Listed below are the band gaps of 11 crystals that contain oxygen, as calculated with rVV10 in VASP. Before these calculations, all structures were relaxed with PBEsol. The column with the mean atomic mass needs no calculation, since the formula alone determines it.

| crystal | structure | mean atomic mass (u) | band gap (eV) |
|---|---|---|---|
| CuAuO2 | R-3m | 73.1 | 0.000 |
| NbRu2PbO6 | P4/mmm | 59.8 | 0.000 |
| HfW2GeO10 | Pmm2 | 55.6 | 0.205 |
| YScTa2O8 | P2 | 52.0 | 4.205 |
| Sr2HfTiO6 | P4mm | 49.8 | 2.634 |
| ScAgO2 | P6_3/mmc | 46.2 | 2.256 |
| K2TaNbO6 | Pm | 44.8 | 2.013 |
| Sr2FeRuO6 | P4/mmm | 42.8 | 0.000 |
| KScNb2O6 | Amm2 | 36.6 | 0.000 |
| Sr2AlFeO6 | P4/mmm | 35.4 | 0.000 |
| KScTi2O6 | Amm2 | 27.6 | 2.437 |

The mean band gap is 2.224 eV for the 4 crystals that contain scandium and 0.693 eV for all others. In this table, the mean atomic mass and the band gap show no clear relation.